**Point defects in crystals that contain niobium: distance to the site's neighbours and maximum gap near the Fermi level**

The table lists the calculated distance to the site's neighbours and maximum gap near the Fermi level of 8 point defects in crystals that contain niobium, obtained with PBEsol in VASP 6.6.1.

| crystal | crystal structure | defect | mean distance to neighbours (Å) | max. gap near the Fermi level (eV) |
|---|---|---|---|---|
| La2TaNbO8 | C2 | Sr-doped, cell of 24 atoms | 2.54 | 3.73 |
| LiNbO3 | R3c | W-doped, cell of 40 atoms | 1.94 | 2.74 |
| Li3NbS4 | P-43m | 12.5% As | 2.67 | 1.82 |
| TaNb3Al4O16 | Immm | Sc-doped, cell of 24 atoms | 2.09 | 1.76 |
| TaNbO5 | Immm | V-doped, cell of 28 atoms | 1.93 | 1.52 |
| NbAg3Se4 | P-43m | P-doped, cell of 32 atoms | 2.41 | 1.21 |
| LaYNb2O8 | C2 | 12.5% P | 2.51 | 0.83 |
| NaLiTaNbO6 | R3 | Ni-doped, cell of 40 atoms | 2.17 | 0.81 |

Across the table, maximum gap near the Fermi level does not follow distance to the site's neighbours in any evident way. Sr-doped La2TaNbO8 has the largest maximum gap near the Fermi level in the table, at 3.73 eV, and Ni-doped NaLiTaNbO6 the smallest, at 0.81 eV.